Results for crystals that contain cobalt: band gap and net spin moment per atom

Using VASP with PBE+U, we computed band gap and net spin moment per atom for 14 crystals that contain cobalt. The values follow. All crystal structures had been relaxed with PBE before these calculations.

\begin{tabular}{lrrr}
\hline
crystal & structure & band gap (eV) & net moment per atom (μB) \\
\hline
ZnCo3F8 & P2/m & 3.609 & 0.75 \\
Mn2ZnCoF8 & P2/m & 2.967 & 1.08 \\
CoH4BrClO2 & Cm & 2.855 & 0.33 \\
Cs3CoBr5 & I4/mcm & 2.827 & 0.33 \\
LiCoF4 & I4\_1/amd & 1.961 & 0.67 \\
Co7AgO8 & R-3m & 1.746 & 0.00 \\
MgCoO2 & Pmn2\_1 & 1.595 & 0.75 \\
FeCoO3 & R3c & 0.439 & 1.80 \\
MnZnCo2F8 & Pm & 0.000 & 0.92 \\
SrCaCo2O4 & I4/mmm & 0.000 & 0.68 \\
Mn3Co2O5 & R-3m & 0.000 & 1.97 \\
FeCo3Se8 & R-3 & 0.000 & 0.41 \\
Ba2MnCoO6 & P4/mmm & 0.000 & 0.68 \\
FeCo3Te8 & R-3 & 0.000 & 0.41 \\
\hline
\end{tabular}

Of all entries, Mn3Co2O5 has the largest net spin moment per atom, at 1.97 μB, and Co7AgO8 the smallest, at 0.00 μB. No clear link between the net spin moment per atom and the band gap appears here.